## Crystals of space group P3m1 that contain nickel: calculated Debye temperature, Young's modulus and elastic constant C11

The Debye temperature, Young's modulus and elastic constant C11 of 18 crystals of space group P3m1 that contain nickel are listed in the table below. All values were calculated at the MACE-MPA-0 level with MACE. These calculations do not reveal whether each of the crystals can be produced. Several of them have so far been described only on paper.

<table>
<tr><th>crystal</th><th>elastic Debye temperature (K)</th><th>Young's modulus (GPa)</th><th>C11 (GPa)</th></tr>
<tr><td>Al3CoNiCu</td><td>477.4</td><td>171</td><td>280.2</td></tr>
<tr><td>Co3Ni2Ru</td><td>474.9</td><td>256</td><td>365.2</td></tr>
<tr><td>CoNi2Ru</td><td>472.7</td><td>264</td><td>376.8</td></tr>
<tr><td>Co3Ni4Cu</td><td>459.1</td><td>220</td><td>329.5</td></tr>
<tr><td>V3Co2NiSi3</td><td>427.3</td><td>139</td><td>201.4</td></tr>
<tr><td>CoNi2Pd</td><td>421.0</td><td>214</td><td>325.4</td></tr>
<tr><td>AlNiRh</td><td>419.6</td><td>185</td><td>270.2</td></tr>
<tr><td>FeNi2Rh</td><td>408.5</td><td>197</td><td>298.9</td></tr>
<tr><td>Fe2CoNi</td><td>360.7</td><td>133</td><td>226.5</td></tr>
<tr><td>CoNiRuSi6</td><td>358.5</td><td>95</td><td>210.2</td></tr>
<tr><td>Fe2NiCu</td><td>353.5</td><td>128</td><td>212.0</td></tr>
<tr><td>NiCuPt</td><td>329.1</td><td>192</td><td>325.8</td></tr>
<tr><td>V2Ni6Si3Ge</td><td>327.5</td><td>99</td><td>264.4</td></tr>
<tr><td>Ni5Ru2Si2Ge2</td><td>314.4</td><td>109</td><td>274.5</td></tr>
<tr><td>Al4Ni3Cu3Ag2</td><td>281.3</td><td>78</td><td>221.4</td></tr>
<tr><td>Ni2Ru5Si2Ge2</td><td>271.9</td><td>96</td><td>325.8</td></tr>
<tr><td>In3NiAg</td><td>208.5</td><td>65</td><td>100.4</td></tr>
<tr><td>In2NiCu2Au</td><td>196.1</td><td>64</td><td>165.7</td></tr>
</table>

A tendency for the elastic constant C11 to be higher in crystals whose Young's modulus is higher can be seen in the table. An exception is found for AlNiRh and Ni2Ru5Si2Ge2. The Young's modulus of AlNiRh is higher (185 GPa against 96 GPa), yet its elastic constant C11 is lower (270.2 GPa against 325.8 GPa). Likewise, V3Co2NiSi3 has a higher Young's modulus than V2Ni6Si3Ge (139 GPa and 99 GPa, respectively), yet the elastic constant C11 of V3Co2NiSi3 is lower (201.4 GPa compared with 264.4 GPa). Among the crystals considered, CoNi2Ru has the highest elastic constant C11, at 376.8 GPa, while the lowest elastic constant C11, 100.4 GPa, is obtained for In3NiAg.